For 16 point defects in crystals that contain germanium, the table gives the change in volume per atom and distance to the site's neighbours, as calculated with SevenNet-l3i5+D3(BJ) in SevenNet 0.13.0.

| crystal | crystal structure | defect | change in volume (%) | mean distance to neighbours (Å) |
|---|---|---|---|---|
| MgGeO3 | C2/m | 25% In | 4.85 | 2.04 |
| Ga4GeO8 | C2/m | Hg-doped, cell of 26 atoms | 4.72 | 2.22 |
| Si2GeSnO8 | Cmmm | Bi-doped, cell of 48 atoms | 3.53 | 2.14 |
| Ge2SiN4 | I-42d | Sb-doped, cell of 28 atoms | 3.15 | 2.06 |
| ScTaSiGeO8 | I-4m2 | Zr-doped, cell of 48 atoms | 1.60 | 2.22 |
| ZnCdSiGeO6 | R3 | Al-doped, cell of 40 atoms | 1.18 | 1.92 |
| MgZnGe2O6 | R3 | H-doped, cell of 40 atoms | 1.03 | 2.04 |
| Y2SiGeO7 | Cm | N-doped, cell of 33 atoms | 0.78 | 1.74 |
| PbGeO3 | cubic perovskite | 25% Ga | 0.63 | 2.66 |
| SiGe9 | I-4m2 | Al-doped, cell of 50 atoms | 0.56 | 2.48 |
| SiGe3 | C2/m | Mn-doped, cell of 48 atoms | 0.41 | 2.34 |
| SiGeO4 | P2_1 | N-doped, cell of 24 atoms | 0.29 | 1.80 |
| Ge | P6_3/mmc | Si-doped, cell of 36 atoms | -0.42 | 2.40 |
| La2MgGeO6 | R-3 | Si-doped, cell of 40 atoms | -1.48 | 1.82 |
| In2SiGeO7 | Cm | 25% Mg | -1.66 | 2.13 |
| GeO2 | Pbcn | Si-doped, cell of 24 atoms | -2.43 | 1.82 |

The distance to the site's neighbours does not follow the change in volume per atom in any clear way. Average distance to the site's neighbours of the 12 crystals that contain oxygen: 2.05 Å. Of the others: 2.32 Å.